### Computed maximum gap near the Fermi level, maximum atomic spin moment and substitution energy of zinc-doped crystals that contain oxygen

The table lists the maximum gap near the Fermi level, maximum atomic spin moment and substitution energy of 10 zinc-doped crystals that contain oxygen, calculated with r2SCAN in the unnamed code.

```
crystal,crystal structure,defect,max. gap near the Fermi level (eV),max. spin moment of an atom (μB),substitution energy (eV)
NbAlO4,Pbcn,"Zn-doped, cell of 48 atoms",3.159,0.095,6.39
AlAgO2,Pna2_1,"Zn-doped, cell of 32 atoms",1.085,0.108,6.03
Sc2GaInO6,R3,"Zn-doped, cell of 40 atoms",3.645,0.119,3.22
LaAlO3,Imma,"Zn-doped, cell of 40 atoms",4.052,0.127,6.67
YScAlInO6,R3,"Zn-doped, cell of 40 atoms",3.677,0.136,6.28
ScInSi2O7,C2,"Zn-doped, cell of 44 atoms",4.305,0.140,3.18
MgGa2O4,Imma,"Zn-doped, cell of 56 atoms",3.289,0.154,3.43
GeO2,P3_121,"Zn-doped, cell of 27 atoms",3.252,0.468,5.56
LiAl10CuO16,P2/m,"Zn-doped, cell of 28 atoms",2.561,0.686,2.98
BiFeO3,R3c,"Zn-doped, cell of 30 atoms",1.155,3.921,1.16
```

Where the substitution energy is higher, the maximum atomic spin moment is usually smaller. Zn-doped LaAlO3 has a higher substitution energy than Zn-doped AlAgO2 (6.67 eV against 6.03 eV), yet its maximum atomic spin moment is larger, at 0.127 μB against 0.108 μB.

Likewise, Zn-doped YScAlInO6 and Zn-doped Sc2GaInO6 do not follow the pattern. With 6.28 eV, Zn-doped YScAlInO6 has the higher substitution energy of the two, compared with 3.22 eV for Zn-doped Sc2GaInO6, yet the maximum atomic spin moment of Zn-doped YScAlInO6 (0.136 μB) is larger than that of Zn-doped Sc2GaInO6 (0.119 μB). The maximum atomic spin moment is largest for Zn-doped BiFeO3, with 3.921 μB, and smallest for Zn-doped NbAlO4, with 0.095 μB. The defects are neutral, and their energies refer to atoms exchanged with the pure elements.